# Calculated maximum gap near the Fermi level and maximum atomic spin moment of point defects in crystals that contain chlorine

The following table gives maximum gap near the Fermi level and maximum atomic spin moment for 7 point defects in crystals that contain chlorine. These are calculated values, obtained with the unnamed plane-wave code at the HSE06 level. Structural relaxation was carried out separately, with PBE, prior to these calculations.

| crystal | crystal structure | defect | max. gap near the Fermi level (eV) | max. spin moment of an atom (μB) |
|---|---|---|---|---|
| LiAgCl2 | Pmn2_1 | H interstitial, +0.5% biaxial strain in the (001) plane, cell of 33 atoms | 1.83 | 0.20 |
| BaSrCa2N2Cl2 | R3m | Te-doped, cell of 32 atoms | 2.58 | 0.22 |
| La2SbClF2 | P4mm | F vacancy, cell of 23 atoms | 0.45 | 0.05 |
| Ba2BiSbCl2O4 | Amm2 | Cl vacancy (21-fold site), cell of 29 atoms | 2.91 | 0.02 |
| Na4Li2MnCl8 | I4/mmm | Br-doped, cell of 30 atoms | 5.29 | 4.51 |
| CaClF | P4/nmm | Cl interstitial, cell of 49 atoms | 6.00 | 0.38 |
| NaLiBrCl | R3m | S-doped, −1.5% biaxial strain in the (0001) plane, cell of 28 atoms | 4.53 | 0.57 |

The data suggest that the maximum gap near the Fermi level is generally larger for crystals with a larger maximum atomic spin moment. The H interstitial in LiAgCl2 and the Cl vacancy in Ba2BiSbCl2O4 are an exception: the maximum atomic spin moment of the H interstitial in LiAgCl2 is larger (0.20 μB against 0.02 μB), but its maximum gap near the Fermi level of 1.83 eV is smaller than that of the Cl vacancy in Ba2BiSbCl2O4 (2.91 eV). Splitting the table, the 3 crystals that contain lithium give a mean maximum atomic spin moment of 1.76 μB and the others 0.17 μB.